**Crystals that contain cadmium: calculated shear modulus, elastic constant C11, maximum zone-centre phonon frequency without LO shift and elastic constant C12**

The following table reports the shear modulus, elastic constant C11, maximum zone-centre phonon frequency without LO shift and elastic constant C12 of 8 crystals that contain cadmium. All values were computed at the PET-OMat-S level with UPET.

```
crystal,structure,shear modulus (GPa),C11 (GPa),"max. phonon at Γ, no LO shift (cm⁻¹)",C12 (GPa)
MgCd4Te5,I-4m2,13,55,257.4,19.0
Mg6CdTe4Se3,R3m,13,58,299.4,28.4
Mg2Cd2TeS3,P3m1,15,67,336.9,36.5
CdGeSbN,P3m1,21,100,615.8,37.2
Mg3Cd3TeS5,P3m1,17,71,367.6,39.7
ZnCd5SeS5,P31m,19,78,282.9,42.9
CaCdCu4Sn2S8,P-42m,16,79,339.9,55.4
CrCd2O4,I4/mmm,47,202,648.5,149.8
```

The 4 crystals that contain tellurium have a mean shear modulus of 14 GPa, compared with 26 GPa for the remainder. In general, a higher elastic constant C11 is accompanied by a higher shear modulus. One departure from the trend involves CaCdCu4Sn2S8 and Mg3Cd3TeS5: CaCdCu4Sn2S8 has the higher elastic constant C11 of the two (79 GPa versus 71 GPa) but the lower shear modulus (16 GPa versus 17 GPa).